**Table of volume per atom, elastic constant C13 and heat capacity at 300 K for crystals that contain strontium**

We calculated the volume per atom, elastic constant C13 and heat capacity at 300 K of 8 crystals that contain strontium with PET-OMAD-S. The runs were done in UPET 0.3.1. The table shows the results.

```
crystal            volume per atom (Å³)  C13 (GPa)  isobaric heat capacity at 300 K (J/(K·mol of atoms))
Sr2IN (R-3m)                     26.024      21.58                                                 23.97
NaSrP (P-62m)                    24.737      20.79                                                 24.23
SrAs (P-62m)                     29.895      26.88                                                 24.67
SrCu2Si2 (I4/mmm)                16.828      52.42                                                 23.53
SrGa4 (Fmmm)                     20.546      35.82                                                 25.20
Sr2Bi (I4/mmm)                   37.842      11.64                                                 25.00
SrClF (P4/nmm)                   19.221      41.64                                                 23.97
SrFe2P2 (I4/mmm)                 15.781      61.91                                                 21.86
```

The largest value of the heat capacity at 300 K is 25.20 J/(K·mol of atoms), for SrGa4. The smallest is 21.86 J/(K·mol of atoms), for SrFe2P2. The volume per atom and the heat capacity at 300 K tend to rise together. A larger volume per atom mostly goes with a higher heat capacity at 300 K. Compare Sr2IN and SrGa4. Sr2IN has a larger volume per atom, 26.024 Å³ against 20.546 Å³. Yet its heat capacity at 300 K is lower, 23.97 J/(K·mol of atoms) against 25.20 J/(K·mol of atoms).